## The band gap and density of crystals of space group I4mm that contain oxygen

The table covers 16 crystals of space group I4mm that contain oxygen. Its columns give the band gap and density, as calculated with LDA in SIESTA 5.4.2.

```
crystal       band gap (eV)  density (g/cm³)
ZnSn7O8               0.000              6.4
CaCdCu2Sn4O8          0.000              6.5
BaSrMoO4              0.000              6.4
CrW3O12               0.000              6.3
NbWO5                 0.000              4.7
CuSn7O8               0.000              6.4
W3MoO12               0.204              6.4
TiWO5                 0.565              4.3
Ca4SbPO               1.005              3.5
ZnSnO2                1.251              5.7
BiSb3Br4O4            1.373              6.9
Bi3SbBr4O4            1.521              8.0
WGeO5                 1.743              5.0
MgSnO2                1.748              4.3
WSnO5                 1.965              4.9
HfTiPb2O6             2.263              9.6
```

HfTiPb2O6 has the highest density in the table (9.6 g/cm³). The lowest belongs to Ca4SbPO (3.5 g/cm³). Knowing the band gap of a crystal in this table says little about its density. The band gaps from LDA are usually smaller than the measured ones. Calculations with LDA usually underestimate volumes slightly. This makes the densities slightly too high.